Listed: elastic constant C44, density, elastic constant C12 and mean nearest-neighbour distance of 9 crystals of four elements. All values were calculated with r2SCAN in the unnamed code.

| crystal | structure | C44 (GPa) | density (g/cm³) | C12 (GPa) | mean nearest-neighbour distance (Å) |
|---|---|---|---|---|---|
| Li2LuInO4 | I-4m2 | 75 | 6.747 | 187.27 | 2.1827 |
| Cs2TaNbO6 | P4/mmm | 123 | 7.572 | 99.68 | 2.2257 |
| Hf2NbCN2 | P3m1 | 205 | 11.700 | 138.48 | 2.2279 |
| Zr2TiNbN4 | P4/mmm | 135 | 7.057 | 141.20 | 2.2338 |
| GaInAg2S4 | I-4 | 22 | 4.761 | 56.54 | 2.3796 |
| Cu2HgSiTe4 | I-42m | 33 | 6.419 | 42.61 | 2.5962 |
| Ag2HgSiTe4 | I-42m | 20 | 6.271 | 37.55 | 2.6433 |
| La2AsClF2 | P4mm | 31 | 5.788 | 43.20 | 2.6861 |
| CdHg2Te2Se | P3m1 | 12 | 7.050 | 34.74 | 2.7602 |

Crystals with a higher elastic constant C12 mostly have a smaller mean nearest-neighbour distance. An exception is Zr2TiNbN4: its elastic constant C12 is higher than that of Cs2TaNbO6 (141.20 GPa against 99.68 GPa), yet its mean nearest-neighbour distance is larger (2.2338 Å against 2.2257 Å). The 3 crystals that contain mercury have a mean elastic constant C12 of 38.30 GPa, the others one of 111.06 GPa. Elastic constant C12: maximum for Li2LuInO4 (187.27 GPa), minimum for CdHg2Te2Se (34.74 GPa).